Calculated values of minimum direct gap, lattice parameter a and density for 10 crystals with the wurtzite structure are collected in the table. All calculations used WC and were run in GPAW.

```
crystal  minimum direct gap (eV)  a (Å)  density (g/cm³)
CdTe                       0.687   4.57             5.87
CdSe                       0.512   4.30             5.66
GaAs                       0.336   4.01             5.22
CdS                        1.057   4.12             4.86
InP                        0.622   4.14             4.79
ZnS                        2.127   3.78             4.21
MgTe                       2.395   4.56             3.78
AlAs                       1.698   4.01             3.69
AlN                        4.087   3.12             3.24
LiF                        7.384   3.16             2.06
```

- Ordered by lattice parameter a, the crystals fall roughly into the same order of density.
- MgTe is an exception: its lattice parameter a is larger than that of GaAs (4.56 Å against 4.01 Å), yet its density is lower (3.78 g/cm³ against 5.22 g/cm³).
- At the top of the lattice parameter a scale stands CdTe with 4.57 Å, at the bottom AlN with 3.12 Å.